# Computed mean nearest-neighbour distance and minimum direct gap of crystals of three elements

For 17 crystals of three elements, the mean nearest-neighbour distance and minimum direct gap given here come from rSCAN calculations run in GPAW 26.7.0.

| crystal | structure | mean nearest-neighbour distance (Å) | minimum direct gap (eV) |
|---|---|---|---|
| In4As3P | Amm2 | 2.5989 | 0.264 |
| TiFe2Sn | Heusler | 2.5948 | 0.401 |
| HgZnTe2 | P3m1 | 2.7005 | 0.452 |
| GaCuSe2 | I-42d | 2.4171 | 0.539 |
| LiZnSb | half-Heusler | 2.7477 | 1.212 |
| NbFeSb | half-Heusler | 2.5630 | 1.380 |
| InAlN2 | P3m1 | 1.9498 | 1.407 |
| SrCu2S2 | I4/mmm | 2.5427 | 1.470 |
| Al4As3P | P-43m | 2.4155 | 1.687 |
| AlGa3P4 | P3m1 | 2.3687 | 1.886 |
| NbCu3Se4 | P-43m | 2.4453 | 1.980 |
| Zn2SeS | P3m1 | 2.3581 | 2.099 |
| CdPbS2 | P3m1 | 2.6103 | 2.102 |
| Mg3PN | Pm-3m | 2.2465 | 2.175 |
| LuTaO4 | P-4m2 | 2.0705 | 3.170 |
| ScTaO4 | P-4m2 | 2.0084 | 3.423 |
| ZnBeS2 | P3m1 | 2.1669 | 3.822 |

Crystals with a larger minimum direct gap mostly have a smaller mean nearest-neighbour distance, though not without exception. Compare CdPbS2 with GaCuSe2: the minimum direct gap is 2.102 eV against 0.539 eV, while the mean nearest-neighbour distance is 2.6103 Å against 2.4171 Å, so the mean nearest-neighbour distance of CdPbS2 is larger despite its larger minimum direct gap.